The following table contains calculated outward shift of the neighbours, maximum shift of a host atom and defect formation energy for 10 point defects in crystals that contain silicon. The calculations were done with SevenNet-0 in SevenNet.

| crystal | crystal structure | defect | mean outward shift of neighbours (Å) | max. shift of a host atom (Å) | defect formation energy (eV) |
|---|---|---|---|---|---|
| NaAlSi | P4/nmm | Na-on-Al antisite, cell of 24 atoms | 0.2 | 0.22 | 1.29 |
| SiC | zinc blende | Si-on-C antisite, cell of 54 atoms | 0.3 | 0.33 | 3.39 |
| TiSiC2 | P3m1 | C-on-Si antisite (site 2 of 2), cell of 32 atoms | -0.3 | 0.27 | 4.61 |
| SiGe3O8 | Immm | O vacancy (site 2 of 3), cell of 35 atoms | -0.2 | 0.74 | 4.48 |
| Si2GeN4 | Imma | N vacancy (next to 2 Ge and 2 Si), cell of 27 atoms | 0.0 | 0.23 | 3.22 |
| Zr2Ti2Si3Ge | Pm | Si-on-Ge antisite, cell of 32 atoms | 0.0 | 0.05 | -0.26 |
| VCoSi | I-4m2 | V-on-Co antisite, −1% biaxial strain in the (001) plane, cell of 24 atoms | 0.1 | 0.09 | 1.86 |
| CoNi3Si8 | Cmmm | Ni vacancy (site 2 of 2), cell of 23 atoms | -0.1 | 0.14 | 2.04 |
| Si3H | – | Si vacancy (site 3 of 3), sheet, cell of 31 atoms | -0.3 | 0.67 | 2.19 |
| CoNiSi4 | P4/mmm | Si-on-Co antisite, −1% biaxial strain in the (001) plane, cell of 24 atoms | 0.1 | 0.13 | 2.84 |

Of the crystals in the table, the C-on-Si antisite in TiSiC2 has the highest defect formation energy (4.61 eV) and the Si-on-Ge antisite in Zr2Ti2Si3Ge the lowest (-0.26 eV). The maximum shift of a host atom and the defect formation energy mostly rise together in this table: a larger maximum shift of a host atom usually goes with a higher defect formation energy. The tendency does not hold for the Na-on-Al antisite in NaAlSi and the Si-on-Co antisite in CoNiSi4. The maximum shift of a host atom of the Na-on-Al antisite in NaAlSi is larger (0.22 Å, against 0.13 Å for the Si-on-Co antisite in CoNiSi4). Its defect formation energy is lower (1.29 eV, against 2.84 eV). I also find the tendency broken for the Si vacancy in Si3H and the C-on-Si antisite in TiSiC2. Here the Si vacancy in Si3H has a maximum shift of a host atom of 0.67 Å and the C-on-Si antisite in TiSiC2 one of 0.27 Å, so the maximum shift of a host atom of the Si vacancy in Si3H is larger, but the defect formation energy of the Si vacancy in Si3H is lower, at 2.19 eV against 4.61 eV. The defect energies are for neutral defects, taking the pure elements as the source and sink of exchanged atoms.